Here are 9 crystals that contain boron. Their effective hole mass, density and mean nearest-neighbour distance were calculated with r2SCAN+D4 in the unnamed plane-wave code.

```
crystal   structure  hole mass (mₑ)  density (g/cm³)  mean nearest-neighbour distance (Å)
GaBAsN        P-6m2            0.11            4.016                               1.8861
B2PN          P-6m2            0.12            2.072                               1.6789
Ga2BP3         Imm2            0.25            3.990                               2.1060
B2PN         Pmn2_1            0.35            3.221                               1.6765
B6P5N          P31m            0.37            3.078                               1.7961
B3P2N        Cmc2_1            0.52            3.165                               1.7109
B3PN2        Cmc2_1            0.68            3.313                               1.6529
InAg2BS4        I-4            0.77            4.878                               2.1578
SiBPN4           R3            1.16            2.562                               1.4918
```

At 4.878 g/cm³, the density of InAg2BS4 is the highest here. The density of B2PN (P-6m2), 2.072 g/cm³, is the lowest. Where the density is higher, the mean nearest-neighbour distance is mostly larger as well. B3PN2 and B6P5N go against this: B3PN2 has the higher density (3.313 g/cm³ vs 3.078 g/cm³), yet its mean nearest-neighbour distance is smaller (1.6529 Å vs 1.7961 Å).